Films with (010) faces that contain oxygen and their ionisation energy and band gap

For each of 13 films with (010) faces that contain oxygen, the ionisation energy and band gap were calculated using PBEsol as implemented in SIESTA, and the results are collected in the following table. All calculations used structures that had been relaxed beforehand with PBE.

```
crystal         crystal structure    film  ionisation energy (eV)  band gap (eV)
In2O3(010)                   Pbcn   5.6 Å                    6.19           0.55
Ta2O5(010)                   Pmmn  13.1 Å                    5.51           0.86
TiSiO4(010)                  Cmmm  12.7 Å                    7.64           1.06
HfSnO4(010)                  Cmmm  13.8 Å                    7.24           1.51
SiGeO4(010)                  Cmmm  12.4 Å                    7.85           1.94
Ba2LaNbO6(010)               C2/m   9.2 Å                    4.77           2.28
TaNbO5(010)                    Cm   7.7 Å                    6.32           2.31
Ba2LaTaO6(010)               C2/m   9.2 Å                    4.74           2.31
ZrTiO4(010)              P2_12_12   7.7 Å                    6.30           2.56
TiO2(010)                    Pbca   4.6 Å                    7.97           3.32
Sc2TiSiO7(010)                 Cm  13.1 Å                    6.17           3.70
ZrHfO4(010)                    Pc  10.6 Å                    6.96           3.87
YTaO4(010)                   C2/c   5.5 Å                    6.95           3.98
```

The band gap ranges from 0.55 eV for In2O3(010) to 3.98 eV for YTaO4(010). We find no consistent trend linking the ionisation energy to the band gap among the entries listed. Ba2LaNbO6(010) (2.28 eV) and TaNbO5(010) (2.31 eV) differ little in band gap. Their ionisation energies, 4.77 eV and 6.32 eV, are however clearly distinct.